For 17 crystals with the cubic perovskite structure that contain oxygen, the Poisson's ratio, elastic constant C44 and mean nearest-neighbour distance were calculated in GPAW at the PBEsol level and are listed below.

| crystal | Poisson's ratio | C44 (GPa) | mean nearest-neighbour distance (Å) |
|---|---|---|---|
| AlInO3 | 0.30 | 95 | 1.996 |
| MgTiO3 | 0.30 | 73 | 2.062 |
| PbTiO3 | 0.28 | 100 | 2.125 |
| NaTaO3 | 0.26 | 79 | 2.139 |
| SnSiO3 | 0.25 | 198 | 1.992 |
| SiPbO3 | 0.25 | 204 | 2.009 |
| SrHfO3 | 0.25 | 80 | 2.228 |
| SrSnO3 | 0.25 | 85 | 2.196 |
| SrFeO3 | 0.25 | 107 | 2.061 |
| BaZrO3 | 0.25 | 88 | 2.263 |
| BaVO3 | 0.24 | 135 | 2.120 |
| CsNbO3 | 0.23 | 114 | 2.217 |
| YAlO3 | 0.22 | 149 | 1.994 |
| BaSiO3 | 0.22 | 215 | 2.054 |
| CaSiO3 | 0.22 | 206 | 1.941 |
| BaGeO3 | 0.20 | 150 | 2.123 |
| KBiO3 | 0.20 | 54 | 2.274 |

Where elastic constant C44 is higher, mean nearest-neighbour distance is usually smaller. Against the tendency, CsNbO3 shows a higher elastic constant C44 than MgTiO3 (114 GPa vs. 73 GPa), while its mean nearest-neighbour distance is larger (2.217 Å vs. 2.062 Å). The same break in the pattern appears for BaGeO3 and AlInO3. BaGeO3's elastic constant C44 is higher, at 150 GPa against 95 GPa, whereas BaGeO3's mean nearest-neighbour distance is larger, at 2.123 Å against 1.996 Å.